This exercise uses 8 crystals of space group P3m1 that contain carbon. Their lattice parameter a and formation energy come from calculations with PBE in CP2K 2026.2.

| crystal | a (Å) | formation energy (eV/atom) |
|---|---|---|
| Nb3Al2W3C4 | 3.08 | -0.277 |
| HfVWC3 | 3.11 | -0.479 |
| Ta4WMoC6 | 3.13 | -0.426 |
| NbSi3C4 | 3.14 | -0.103 |
| WGeC2 | 3.20 | 0.597 |
| HfSi2C3 | 3.21 | 0.136 |
| SiSnC2 | 3.36 | 0.498 |
| SiSnC | 3.69 | 0.587 |

Of all the crystals, SiSnC has the largest lattice parameter a. It is 3.69 Å. At the other end stands Nb3Al2W3C4, with 3.08 Å. There is a trend. A higher formation energy tends to go with a larger lattice parameter a. The trend fails for WGeC2 and SiSnC2. Their formation energy values are 0.597 eV/atom and 0.498 eV/atom. Their lattice parameter a values are 3.20 Å and 3.36 Å. The lattice parameter a of WGeC2 is smaller, although its formation energy is higher. Split the table in two. The 4 crystals that contain silicon have a mean lattice parameter a of 3.35 Å. The rest have 3.13 Å.